Values of minimum direct gaps in crystals of four elements

Here are 9 crystals of four elements with their minimum direct gaps. The values were calculated with PBE, using GPAW. For the crystal structures, a relaxation with another method, PBEsol, was done first. I should add that the mean atomic mass was not calculated in the runs. You get it from the formula alone.

```json
[
  {"crystal": "NbBiH2O6", "structure": "R-3", "mean atomic mass (u)": 39.99, "minimum direct gap (eV)": 1.45},
  {"crystal": "ZnAl4CdO8", "structure": "F-43m", "mean atomic mass (u)": 29.55, "minimum direct gap (eV)": 3.27},
  {"crystal": "Sr2HfTiO6", "structure": "P4mm", "mean atomic mass (u)": 49.76, "minimum direct gap (eV)": 2.75},
  {"crystal": "CdGePbSe4", "structure": "I-4", "mean atomic mass (u)": 101.16, "minimum direct gap (eV)": 1.77},
  {"crystal": "HgPb5Te5S", "structure": "Cm", "mean atomic mass (u)": 158.89, "minimum direct gap (eV)": 0.93},
  {"crystal": "Al3Ga3InAs7", "structure": "Cm", "mean atomic mass (u)": 66.38, "minimum direct gap (eV)": 0.88},
  {"crystal": "Al2Ga2SbAs3", "structure": "R3m", "mean atomic mass (u)": 67.49, "minimum direct gap (eV)": 0.40},
  {"crystal": "Y3Al3In2N8", "structure": "Cm", "mean atomic mass (u)": 43.09, "minimum direct gap (eV)": 1.33},
  {"crystal": "ZrSi2SnO8", "structure": "I-4m2", "mean atomic mass (u)": 32.84, "minimum direct gap (eV)": 2.92}
]
```

The minimum direct gap is largest for ZnAl4CdO8 (3.27 eV) and smallest for Al2Ga2SbAs3 (0.40 eV). On the whole, the minimum direct gap goes down as the mean atomic mass goes up: where the mean atomic mass is higher, the minimum direct gap is mostly smaller.

Compare Sr2HfTiO6 with NbBiH2O6: the mean atomic mass is 49.76 u for Sr2HfTiO6 and 39.99 u for NbBiH2O6, so Sr2HfTiO6 has the higher mean atomic mass. Even so, its minimum direct gap of 2.75 eV is larger than the 1.45 eV of NbBiH2O6. Averaged over the 4 crystals that contain oxygen, the minimum direct gap is 2.60 eV. For the remaining crystals the mean is 1.06 eV.